### Table of density and volume per atom for crystals of space group I4/mmm

Below are the density and volume per atom of 12 crystals of space group I4/mmm. They were calculated, not measured. The method was WC, and the program was GPAW 26.7.0. The mean atomic mass is not a result of the calculations. It follows from the formula.

```
crystal   mean atomic mass (u)  density (g/cm³)  volume per atom (Å³)
HfAu2                   190.81            17.42                 18.19
Ni                       58.69             9.35                 10.43
Pb3Te2Se                159.30             8.36                 31.66
TaAl2Cu                  74.61             8.13                 15.24
LaCo2Ge2                 80.41             8.00                 16.70
In                      114.82             7.47                 25.53
SrCu2Ge2                 71.99             6.58                 18.16
Sn3Te2Se                115.05             6.49                 29.42
Ge3Te2Se                 92.01             6.27                 24.36
CaCu2Ge2                 62.49             6.07                 17.09
Cs2PdI6                 125.96             5.34                 39.14
Na4Br2O                  38.25             2.94                 21.60
```

The largest volume per atom in the table belongs to Cs2PdI6, with 39.14 Å³. The smallest belongs to Ni, with 10.43 Å³. The table shows a tendency. A higher mean atomic mass usually comes with a larger volume per atom. TaAl2Cu does not fit this pattern when set beside Na4Br2O. Its mean atomic mass is higher, 74.61 u against 38.25 u. Its volume per atom is smaller, 15.24 Å³ against 21.60 Å³. The series Ge3Te2Se 24.36 Å³, Sn3Te2Se 29.42 Å³, Pb3Te2Se 31.66 Å³ differs in one element only. That element moves down its group, and the volume per atom grows with each step. Taken together, the 3 crystals that contain selenium average 28.48 Å³ in volume per atom. The remaining crystals average 20.23 Å³.